**Outward shift of the neighbours and defect formation energy for a set of point defects in crystals that contain arsenic**

Given below are outward shift of the neighbours and defect formation energy of 12 point defects in crystals that contain arsenic, as calculated with PBEsol using VASP.

| crystal | crystal structure | defect | mean outward shift of neighbours (Å) | defect formation energy (eV) |
|---|---|---|---|---|
| GaIn2As3 | I-4m2 | Ga vacancy, cell of 29 atoms | −0.259 | 3.218 |
| Al3Sb2As | Imm2 | As-on-Sb antisite, cell of 30 atoms | −0.148 | −0.537 |
| MoAs | P6_3/mmc | Mo vacancy (site 2 of 2), cell of 31 atoms | −0.090 | 0.293 |
| GaB2As3 | P3m1 | B-on-As antisite (site 5 of 6), cell of 36 atoms | −0.331 | 1.622 |
| ZnSnAs2 | R3m | As-on-Zn antisite, cell of 28 atoms | 0.118 | 1.899 |
| BaZn2As2 | I4/mmm | Zn-on-As antisite, cell of 25 atoms | −0.196 | 2.167 |
| Ga4In2AsP5 | Pm | Ga-on-In antisite (next to 2 As and 2 P), cell of 24 atoms | −0.120 | −0.476 |
| Al2GaAs2P | P3m1 | As vacancy (next to 3 Al and 1 Ga), cell of 23 atoms | −0.213 | 3.585 |
| AlGaIn4As2P4 | C222 | As-on-P antisite, cell of 24 atoms | 0.059 | 0.113 |
| Al2SbAs | P-4m2 | Al-on-As antisite, cell of 32 atoms | 0.080 | 2.970 |
| TaAs | I4_1md | Ta-on-As antisite, cell of 36 atoms | 0.066 | 5.452 |
| Al2GaAs3 | P3m1 | As-on-Ga antisite, cell of 24 atoms | 0.121 | 1.946 |

At 0.121 Å, the outward shift of the neighbours of the As-on-Ga antisite in Al2GaAs3 is the largest in the table. The smallest is that of the B-on-As antisite in GaB2As3, at −0.331 Å. No consistent trend links the defect formation energy to the outward shift of the neighbours across these crystals.

All defects are taken as neutral, with energies referred to exchange of atoms with the pure elements.